Runs with PBEsol in VASP give the minimum direct gap and mean nearest-neighbour distance of 17 crystals that contain carbon shown below.

```json
[
  {"crystal": "SiC2N4 (Pn-3m)", "minimum direct gap (eV)": 4.226, "mean nearest-neighbour distance (Å)": 1.275},
  {"crystal": "CO2 (C222_1)", "minimum direct gap (eV)": 6.913, "mean nearest-neighbour distance (Å)": 1.383},
  {"crystal": "AgCNO (R3m)", "minimum direct gap (eV)": 1.698, "mean nearest-neighbour distance (Å)": 1.486},
  {"crystal": "CuAg2C3S3N3 (Cm)", "minimum direct gap (eV)": 2.355, "mean nearest-neighbour distance (Å)": 1.512},
  {"crystal": "MgC2 (I4/mmm)", "minimum direct gap (eV)": 3.308, "mean nearest-neighbour distance (Å)": 1.568},
  {"crystal": "BaCO3 (R3m)", "minimum direct gap (eV)": 4.605, "mean nearest-neighbour distance (Å)": 1.583},
  {"crystal": "Ti2CN4 (P-3m1)", "minimum direct gap (eV)": 1.379, "mean nearest-neighbour distance (Å)": 1.641},
  {"crystal": "CaH2CS3Cl (C2/m)", "minimum direct gap (eV)": 0.413, "mean nearest-neighbour distance (Å)": 1.755},
  {"crystal": "CsCSN (Pbcm)", "minimum direct gap (eV)": 4.002, "mean nearest-neighbour distance (Å)": 1.810},
  {"crystal": "Si7GeC8 (Cm)", "minimum direct gap (eV)": 2.164, "mean nearest-neighbour distance (Å)": 1.889},
  {"crystal": "Si3PbC4 (Cm)", "minimum direct gap (eV)": 1.549, "mean nearest-neighbour distance (Å)": 1.927},
  {"crystal": "Si3C (R3)", "minimum direct gap (eV)": 0.851, "mean nearest-neighbour distance (Å)": 1.943},
  {"crystal": "Na2PdC2 (P-3m1)", "minimum direct gap (eV)": 0.785, "mean nearest-neighbour distance (Å)": 1.952},
  {"crystal": "Ge5PbC6 (P3m1)", "minimum direct gap (eV)": 1.072, "mean nearest-neighbour distance (Å)": 1.988},
  {"crystal": "Si7C (I-42m)", "minimum direct gap (eV)": 0.246, "mean nearest-neighbour distance (Å)": 2.090},
  {"crystal": "ScAlTeC (R3m)", "minimum direct gap (eV)": 0.780, "mean nearest-neighbour distance (Å)": 2.167},
  {"crystal": "Sn5PbC6 (P3m1)", "minimum direct gap (eV)": 0.351, "mean nearest-neighbour distance (Å)": 2.185}
]
```

As a rule, where the mean nearest-neighbour distance is larger, the minimum direct gap is smaller. Exceptions exist, among them CsCSN and AgCNO. The mean nearest-neighbour distance of CsCSN is larger (1.810 Å versus 1.486 Å), while its minimum direct gap is larger (4.002 eV versus 1.698 eV). Crystals that contain oxygen (3 in the table) average 4.405 eV in minimum direct gap, against 1.677 eV for the others.